Calculations with r2SCAN, carried out in VASP, provided the density, mean nearest-neighbour distance and formation energy of the 17 crystals that contain tantalum given in the table. Mean atomic masses were obtained from the chemical formulas rather than from the calculations.

| crystal | density (g/cm³) | mean atomic mass (u) | mean nearest-neighbour distance (Å) | formation energy (eV/atom) |
|---|---|---|---|---|
| TaAl2SbO8 (P2) | 6.7 | 40.39 | 1.90 | -2.81 |
| LiTaO3 (C2/m) | 6.6 | 47.18 | 1.99 | -2.91 |
| Ca2TaInO6 (I4/m) | 6.1 | 47.19 | 2.09 | -2.94 |
| ZrTaV2Si8 (C222) | 5.9 | 49.89 | 2.53 | -0.38 |
| Ta2Al3C4 (P6_3/mmc) | 8.1 | 54.54 | 2.05 | -0.41 |
| TiTaNbAl5 (P4/mmm) | 5.9 | 57.08 | 2.79 | -0.39 |
| TaNb5CN5 (P3m1) | 9.3 | 60.63 | 2.18 | -1.07 |
| TaNbCrMoC2 (P3m1) | 9.8 | 74.30 | 2.10 | -0.30 |
| TaNbC2 (Cm) | 11.0 | 74.47 | 2.22 | -0.72 |
| TaSi2 (P6/mmm) | 9.0 | 79.04 | 2.56 | 0.09 |
| TaW2Si6 (C2/m) | 9.6 | 79.68 | 2.62 | -0.32 |
| TiTa4N5 (P-6m2) | 13.2 | 84.17 | 2.21 | -1.41 |
| Ta4N5 (I4/m) | 13.1 | 88.20 | 2.11 | -1.28 |
| Ta3NbW2C6 (P-62m) | 13.3 | 89.63 | 2.23 | -0.24 |
| TaAg3 (Cu3Au type) | 11.9 | 126.14 | 2.92 | 0.71 |
| TaGe (P6_3/mmc) | 9.7 | 126.79 | 2.54 | 0.32 |
| Ta4RuOs3 (C2) | 18.0 | 174.44 | 2.69 | -0.25 |

The mean nearest-neighbour distance is largest for TaAg3 (2.92 Å) and smallest for TaAl2SbO8 (1.90 Å). The mean nearest-neighbour distances and formation energies in the table are broadly correlated: crystals with a larger mean nearest-neighbour distance mostly show a higher formation energy. This trend is not followed by TiTaNbAl5 and Ta3NbW2C6. For TiTaNbAl5, the mean nearest-neighbour distance is 2.79 Å and the formation energy is -0.39 eV/atom, while for Ta3NbW2C6 they are 2.23 Å and -0.24 eV/atom. Thus the mean nearest-neighbour distance of TiTaNbAl5 is larger, but its formation energy is lower.